The minimum direct gap and effective hole mass in this table belong to 12 crystals that contain magnesium and result from calculations with PBEsol in SIESTA 5.4.2. Before these calculations, another method, r2SCAN, relaxed the structures.

| crystal | structure | minimum direct gap (eV) | hole mass (mₑ) |
|---|---|---|---|
| Mg6ZnO7 | R-3m | 3.6 | 1.58 |
| MgScGaO4 | R3m | 3.3 | 1.48 |
| Mg5ZnO6 | P31m | 2.9 | 1.09 |
| Mg3Zn2O5 | R-3m | 2.9 | 1.10 |
| MgZnO2 | P3m1 | 2.4 | 1.21 |
| Mg8Te7Se | Pmm2 | 2.3 | 0.43 |
| MgCd5S6 | P31m | 1.5 | 0.43 |
| Mg2GeSnP4 | I-4 | 1.5 | 0.29 |
| Mg2Cd3Te5 | R3m | 1.2 | 0.26 |
| MgZn4O5 | Imm2 | 1.2 | 0.61 |
| MgPbSeS | P-6m2 | 1.0 | 0.29 |
| MgCd2Hg3S6 | P3m1 | 0.4 | 0.19 |

The minimum direct gap is largest for Mg6ZnO7, at 3.6 eV, and smallest for MgCd2Hg3S6, at 0.4 eV. You can see a tendency for the effective hole mass to be larger where the minimum direct gap is larger. Mg2GeSnP4 and MgZn4O5 go against the tendency. The minimum direct gap of Mg2GeSnP4 is larger (1.5 eV, compared with 1.2 eV), and still its effective hole mass is smaller: 0.29 mₑ compared with 0.61 mₑ. Averaged over the 6 crystals that contain oxygen, the minimum direct gap comes to 2.7 eV. The other crystals give a mean of 1.3 eV.